# Results for crystals that contain silicon, Debye temperature and elastic constant C11

For 11 crystals that contain silicon I computed the Debye temperature and elastic constant C11 with PET-MAD-S 1.6 in UPET 0.3.1, and the results are collected in the table below.

```
crystal      structure  elastic Debye temperature (K)  C11 (GPa)
ZrSi3GeSnN8        R3m                         763.07     442.55
TaSi2C3           P3m1                         645.62     407.23
Si7PbC8           P3m1                         822.17     403.79
Ta2NbSiC4         P3m1                         457.78     333.98
WMoSiGe           P3m1                         487.47     303.72
HfMoSiC            R3m                         432.58     301.06
HfSiC2             R3m                         414.37     277.69
Ta2Si3Ge          P4mm                         486.43     250.55
TaNbSi2         P4/mmm                         344.80     232.64
HfWSi             P3m1                         282.83     216.00
Cu2HgSiSe4       I-42m                         238.35      85.18
```

There is a general tendency for the Debye temperature to be higher where the elastic constant C11 is higher, with some exceptions. The trend breaks for HfMoSiC relative to Ta2Si3Ge, where a higher elastic constant C11 (301.06 GPa rather than 250.55 GPa) comes with a Debye temperature that is lower, namely 432.58 K rather than 486.43 K. Of all the entries, ZrSi3GeSnN8 shows the highest elastic constant C11 (442.55 GPa) and Cu2HgSiSe4 the lowest (85.18 GPa).